## Calculated change in volume per atom, gap between filled and empty levels, distance to the site's neighbours and maximum atomic spin moment of point defects in crystals that contain oxygen

The values in the table were not taken from experiment but calculated with HSE06 in the unnamed code: they gave the change in volume per atom, gap between filled and empty levels, distance to the site's neighbours and maximum atomic spin moment of 10 point defects in crystals that contain oxygen.

| crystal | crystal structure | defect | change in volume (%) | gap between filled and empty levels (eV) | mean distance to neighbours (Å) | max. spin moment of an atom (μB) |
|---|---|---|---|---|---|---|
| SnO2 | Pbcn | 25% Mn | -6.1 | 3.24 | 1.91 | 2.8 |
| ScVO4 | I4_1/a | Mn-doped, cell of 24 atoms | -0.3 | 3.18 | 1.69 | 1.7 |
| HfO2 | P4_2/nmc | 12.5% V | -2.0 | 2.84 | 1.84 | 0.8 |
| V2O5 | C2/c | 3.33% N | 1.0 | 2.03 | 1.85 | 0.8 |
| NbGaO4 | C2/m | 16.7% Zn | 1.3 | 1.79 | 2.13 | 0.8 |
| Ba2SnO4 | I4/mmm | P-doped, cell of 35 atoms | 5.1 | 1.38 | 2.41 | 0.5 |
| Al2O3 | C2/m | P-doped, cell of 60 atoms | 2.3 | 1.59 | 2.32 | 0.4 |
| ZnAl2O4 | spinel | As-doped, cell of 28 atoms | 3.4 | 1.84 | 2.12 | 0.3 |
| MgSiO3 | C2/c | Bi-doped, cell of 40 atoms | 6.0 | 1.56 | 2.08 | 0.2 |
| Y2Si2O7 | P2_1/m | Sb-doped, cell of 44 atoms | 1.6 | 2.07 | 1.95 | 0.2 |

As a rule, though not without exceptions, the crystals with the larger gap between filled and empty levels were those with the smaller distance to the site's neighbours. This did not hold for SnO2 with 25% Mn and HfO2 with 12.5% V. Although the gap between filled and empty levels was larger for SnO2 with 25% Mn (3.24 eV) than for HfO2 with 12.5% V (2.84 eV), the distance to the site's neighbours of SnO2 with 25% Mn (1.91 Å) was larger than that of HfO2 with 12.5% V (1.84 Å). The largest distance to the site's neighbours in the table belonged to P-doped Ba2SnO4, at 2.41 Å, while Mn-doped ScVO4 had the smallest distance to the site's neighbours, at 1.69 Å.